We calculated Young's modulus, elastic constant C11 and elastic constant C44 for 10 crystals of space group P-6m2 that contain sulfur. The runs used PET-OMAD-S in UPET. Results are in the table.

```json
[
  {"crystal": "Nb4PC2S", "Young's modulus (GPa)": 282.0, "C11 (GPa)": 325.41, "C44 (GPa)": 143.9},
  {"crystal": "HfTi7S8", "Young's modulus (GPa)": 255.8, "C11 (GPa)": 237.68, "C44 (GPa)": 139.2},
  {"crystal": "Nb4SeS3", "Young's modulus (GPa)": 190.4, "C11 (GPa)": 217.18, "C44 (GPa)": 114.9},
  {"crystal": "Nb4Se3S", "Young's modulus (GPa)": 176.7, "C11 (GPa)": 200.32, "C44 (GPa)": 112.8},
  {"crystal": "Na2ZrWS4", "Young's modulus (GPa)": 91.7, "C11 (GPa)": 129.84, "C44 (GPa)": 32.7},
  {"crystal": "Al4P2S3", "Young's modulus (GPa)": 62.6, "C11 (GPa)": 166.04, "C44 (GPa)": 6.0},
  {"crystal": "Ba2Ag2CS", "Young's modulus (GPa)": 49.9, "C11 (GPa)": 87.92, "C44 (GPa)": 22.6},
  {"crystal": "Al4AsPS3", "Young's modulus (GPa)": 49.1, "C11 (GPa)": 157.02, "C44 (GPa)": 2.6},
  {"crystal": "Al4As2S3", "Young's modulus (GPa)": 45.0, "C11 (GPa)": 149.81, "C44 (GPa)": 1.4},
  {"crystal": "Cs2GeCS", "Young's modulus (GPa)": 44.1, "C11 (GPa)": 79.95, "C44 (GPa)": 6.7}
]
```

Nb4PC2S has the highest elastic constant C44 in the table, at 143.9 GPa. Al4As2S3 has the lowest, at 1.4 GPa. The trend is positive. Crystals whose elastic constant C44 is higher usually show a higher Young's modulus. Cs2GeCS and Al4AsPS3 go against this. Cs2GeCS has the higher elastic constant C44 (6.7 GPa against 2.6 GPa), yet its Young's modulus is lower: 44.1 GPa against 49.1 GPa.